Each row gives one of 6 point defects in crystals that contain silicon, with the maximum shift of a host atom and outward shift of the neighbours calculated with PBE in GPAW 26.7.0.

```
crystal	crystal structure	defect	max. shift of a host atom (Å)	mean outward shift of neighbours (Å)
Si11Ge5	Pm	Si-on-Ge antisite (site 2 of 5), cell of 32 atoms	0.0	-0.04
Si9Ge	Cm	Ge-on-Si antisite (site 1 of 9), cell of 30 atoms	0.0	0.04
Si3Sn	R3	Sn vacancy (site 3 of 3), cell of 23 atoms	2.0	-0.60
Si2GeC	Cm	C vacancy, +2% biaxial strain in the (10-10) plane, cell of 31 atoms	1.6	-0.25
Si4Ge3C	Pm	C vacancy (site 2 of 2), cell of 31 atoms	0.4	0.01
Si2Ge3Sn	P3m1	Si-on-Sn antisite (site 1 of 2), cell of 36 atoms	0.2	-0.18
```

- Crystals with a larger outward shift of the neighbours tend to have a smaller maximum shift of a host atom, though not in every case.
- The C vacancy in Si4Ge3C has a larger outward shift of the neighbours than the Si-on-Ge antisite in Si11Ge5 (0.01 Å against -0.04 Å). Its maximum shift of a host atom, at 0.4 Å, is nevertheless larger than the 0.0 Å of the Si-on-Ge antisite in Si11Ge5.
- The outward shift of the neighbours ranges from -0.60 Å for the Sn vacancy in Si3Sn to 0.04 Å for the Ge-on-Si antisite in Si9Ge.